The following table reports calculated density, formation energy and volume per atom for 13 crystals of space group Imm2, obtained with PET-OMAD-S in UPET. The mean atomic mass listed in the table is not a calculated quantity but follows directly from the chemical formula.

| crystal | density (g/cm³) | formation energy (eV/atom) | volume per atom (Å³) | mean atomic mass (u) |
|---|---|---|---|---|
| SiSn2 | 5.0 | 0.1078 | 29.3 | 88.50 |
| Si2GeSn2 | 4.7 | 0.1121 | 25.8 | 73.24 |
| BaSrLi2P2 | 3.6 | -0.9553 | 23.2 | 50.13 |
| In3AsPN | 5.7 | -0.0042 | 22.5 | 77.39 |
| Al2GaAsP2 | 3.4 | -0.4702 | 21.1 | 43.43 |
| Si5Ge | 2.9 | 0.0038 | 20.4 | 35.51 |
| SrTiGa2Pt2 | 9.7 | -0.6458 | 19.0 | 110.85 |
| In3AsN2 | 6.5 | 0.0377 | 18.9 | 74.57 |
| Si9C | 2.5 | 0.0907 | 17.6 | 26.48 |
| IrRu3 | 15.3 | -0.0306 | 13.5 | 123.86 |
| La2Sc2Ga2InN7 | 6.6 | -0.8081 | 12.9 | 51.43 |
| Ta2Nb2VN5 | 10.9 | -1.1625 | 10.2 | 66.87 |
| WMoN2 | 12.8 | -0.4242 | 10.0 | 76.95 |

The highest density in the table belongs to IrRu3 (15.3 g/cm³) and the lowest density to Si9C (2.5 g/cm³). For the majority of entries, a crystal whose density is higher than that of another also has a higher mean atomic mass.

Comparing Ta2Nb2VN5 and SiSn2 shows a deviation from this behaviour, since Ta2Nb2VN5 combines a higher density (10.9 g/cm³ against 5.0 g/cm³) with a mean atomic mass that is lower (66.87 u against 88.50 u). Although the atoms in SiSn2 are heavier than those in Ta2Nb2VN5, each occupies more space, 29.3 Å³ compared with 10.2 Å³. Density being mean atomic mass over volume per atom, this larger volume is what makes SiSn2 the less dense crystal. Separating the 4 crystals that contain silicon from the rest gives mean values of the density of 3.8 g/cm³ and 8.3 g/cm³, respectively. The calculations leave open whether all of the crystals considered can be made, as some of them exist only on paper.